The table holds calculated elastic constant C11 and effective hole mass. It covers 6 crystals of space group R3m that contain carbon. The calculations used PBE in VASP.

| crystal | C11 (GPa) | hole mass (mₑ) |
|---|---|---|
| Si3SnC4 | 393.55 | 0.56 |
| Al2CS | 216.38 | 0.48 |
| Hf2Si3C5 | 303.11 | 0.43 |
| TiSiC2 | 336.80 | 1.42 |
| GeSiC2 | 440.34 | 0.38 |
| SiPbC2 | 265.53 | 0.24 |

In this table the effective hole mass and the elastic constant C11 show no clear relation. The elastic constant C11 ranges from 216.38 GPa for Al2CS to 440.34 GPa for GeSiC2.